# Oxygen vacancies compared by gap between filled and empty levels and maximum atomic spin moment

Each row gives one of 7 oxygen vacancies. The columns hold the gap between filled and empty levels and maximum atomic spin moment, as calculated with PBE in VASP.

```
crystal    crystal structure                                      defect  gap between filled and empty levels (eV)  max. spin moment of an atom (μB)
CeO2                fluorite                 O vacancy, cell of 23 atoms                                      0.00                              0.29
Nb2O5                   C2/c  O vacancy (next to 2 Nb), cell of 27 atoms                                      0.00                              0.38
YNiO3                   Pnma   O vacancy (5-fold site), cell of 39 atoms                                      0.00                              1.00
Co3O4                  Fd-3m                 O vacancy, cell of 27 atoms                                      0.06                              2.34
ZrHf2MoO8               Amm2   O vacancy (site 4 of 6), cell of 23 atoms                                      0.15                              2.50
NaCo5O3F5                 Cm   O vacancy (site 3 of 3), cell of 27 atoms                                      0.00                              2.62
AlFeBi2O6                 R3   O vacancy (3-fold site), cell of 29 atoms                                      0.00                              3.78
```

The maximum atomic spin moment ranges from 0.29 μB for the O vacancy in CeO2 to 3.78 μB for the O vacancy in AlFeBi2O6. These data show no clear trend of gap between filled and empty levels with maximum atomic spin moment.